Listed below are 16 crystals that contain titanium with their Debye temperature and shear modulus. The values were calculated in UPET 0.3.1 at the PET-OMat-S level.

```
crystal                elastic Debye temperature (K)  shear modulus (GPa)
Ti8CN7 (Cmmm)                                 863.90               163.90
HfTi2CN2 (Imm2)                               668.65               162.48
TiCoAs (half-Heusler)                         465.55                80.55
Ti3NbN4 (P4/mmm)                              740.94               140.46
ZrTi2NbB8 (Cmmm)                             1001.81               227.15
Ti2TaNbAl12 (Pmmm)                            570.84                86.39
Ti2NbVO8 (C222)                               469.14                42.80
TiTaNb2Co4 (Amm2)                             324.43                52.30
Ti3NbSi2Ge2 (Pmmm)                            356.81                41.12
TiTaRu2 (P2/m)                                270.31                45.85
Ti2Al6CuPt3 (Cmmm)                            337.23                51.88
Ti4VC5 (R-3m)                                 891.00               170.72
TiO (Pm-3m)                                   759.38               124.77
Ti3CoSi4 (Pm)                                 537.72                70.88
Li4Zr3Ti (I4mm)                               263.71                16.69
Hf4TiCrN6 (Cmmm)                              527.92               142.08
```

The calculated shear modulus was highest for ZrTi2NbB8 (227.15 GPa) and lowest for Li4Zr3Ti (16.69 GPa). The Debye temperature tended to follow the shear modulus. Crystals whose shear modulus was higher generally showed a higher Debye temperature. TiTaNb2Co4 and Ti2NbVO8 went against this. With a shear modulus of 52.30 GPa, TiTaNb2Co4 exceeded Ti2NbVO8, at 42.80 GPa, yet the Debye temperature of TiTaNb2Co4 was 324.43 K and thus lower than the 469.14 K of Ti2NbVO8.